I ran PET-OMAD-S calculations in UPET 0.3.1 for 12 crystals that contain copper, and the table gives their Debye temperature and entropy at 298 K.

| crystal | elastic Debye temperature (K) | entropy at 298 K (J/(K·mol of atoms)) |
|---|---|---|
| GaCuO2 (P6_3/mmc) | 448.1 | 22 |
| Cu2SiO3 (Cmc2_1) | 294.3 | 23 |
| TiAlCu (I4mm) | 451.9 | 28 |
| Al2CuRh (P4/mmm) | 427.6 | 29 |
| LaCu2Si2 (Fmmm) | 406.8 | 32 |
| Al3Cu (Cu3Au type) | 391.8 | 32 |
| NiCuSn (I4/mmm) | 309.7 | 35 |
| Cu2Pt (Immm) | 268.3 | 36 |
| CuIr (P4/mmm) | 318.3 | 37 |
| Ba2CuIO2 (R-3m) | 179.1 | 38 |
| NiCuSb2 (P-3m1) | 277.9 | 38 |
| Cu4I3Cl (P-43m) | 194.4 | 43 |

At the top of the Debye temperature range is TiAlCu with 451.9 K, and at the bottom is Ba2CuIO2 with 179.1 K. Crystals with a higher Debye temperature mostly have a lower entropy at 298 K. The tendency does not hold for LaCu2Si2 and Cu2SiO3. With 406.8 K against 294.3 K, LaCu2Si2 has the higher Debye temperature, but its entropy at 298 K, 32 J/(K·mol of atoms), is higher than that of Cu2SiO3, 23 J/(K·mol of atoms).